The table below lists the layer spacing and minimum direct gap of 11 sheets that contain iodine. All values were calculated with r2SCAN+D3(BJ) in GPAW.

\begin{tabular}{lrrr}
\hline
crystal & form & layer spacing (Å) & minimum direct gap (eV) \\
\hline
MgI2 & 3 layers & 6.91 & 4.7 \\
ZnI2 & 3 layers & 6.29 & 3.1 \\
CdI2 & 3 layers & 6.94 & 2.9 \\
PbI2 & parallel, I over a deeper I & 7.12 & 2.9 \\
SbAsI3Cl3 & 2 layers & 6.50 & 2.8 \\
CuI & turned 180°, I over a hollow & 7.22 & 2.3 \\
Ag2IBr & turned 180°, I over Ag & 7.12 & 1.7 \\
HgI2 & 5 layers & 6.32 & 1.7 \\
Tl2Pt4Bi3I3 & 2 layers & 6.12 & 1.0 \\
LiAuI4 & 2 layers & 6.52 & 0.9 \\
BiTeI & 4 layers & 7.08 & 0.7 \\
\hline
\end{tabular}

Sorting the crystals by minimum direct gap leaves their layer spacings without a recognizable pattern. At 7.22 Å, the layer spacing of CuI is the largest in the table. At the other end stands Tl2Pt4Bi3I3, with 6.12 Å.